Using Elk at the LDA level, the density of states near the Fermi level and Fermi velocity were computed for 7 crystals that contain titanium, and the table below reports them. Before these calculations, the crystal structures had been relaxed with a different method, PBE. No calculation is needed for the mean atomic mass, since it follows from the formula alone.

| crystal | structure | mean atomic mass (u) | DOS within 0.2 eV of the Fermi level (states/eV per atom) | mean Fermi velocity (×10⁵ m/s) |
|---|---|---|---|---|
| TiOs | CsCl type | 119 | 0.201 | 7.61 |
| ZrTiN2 | R-3m | 42 | 0.407 | 6.53 |
| HfTiCN | R3m | 63 | 0.314 | 6.42 |
| TiNbC2 | P4/mmm | 41 | 0.327 | 6.16 |
| Ti2PN | P4/mmm | 35 | 0.578 | 5.12 |
| ZrTiGe2 | P4/mmm | 71 | 0.306 | 3.33 |
| TiZnNiCu | P4mm | 59 | 0.759 | 2.99 |

In general, a higher mean atomic mass goes along with a lower density of states near the Fermi level in these crystals, with some exceptions. A counterexample appears with TiZnNiCu and TiNbC2: with 59 u against 41 u, TiZnNiCu has the higher mean atomic mass, and still its density of states near the Fermi level is higher, at 0.759 states/eV per atom compared with 0.327 states/eV per atom.